For 9 crystals of space group P2_1/m that contain carbon I calculated the formation energy and lattice parameter a with PET-OMat-S, running the calculations in UPET. The table lists the results.

```
crystal,formation energy (eV/atom),a (Å)
ZrTa2C3,-0.78,5.5741
Ti2BC,-0.77,4.5078
TaNbC,-0.57,4.9932
Zr3CN2,-1.56,5.6782
Hf2VC3,-0.75,5.5074
Ta4CN,-0.75,4.9344
Hf3CN2,-1.59,5.6065
Nb4CN,-0.66,4.9497
GeSnC2,0.65,5.9110
```

I could not find a clear link between the lattice parameter a and the formation energy in these data. Of all the crystals here, GeSnC2 has the largest lattice parameter a (5.9110 Å) and Ti2BC the smallest lattice parameter a (4.5078 Å).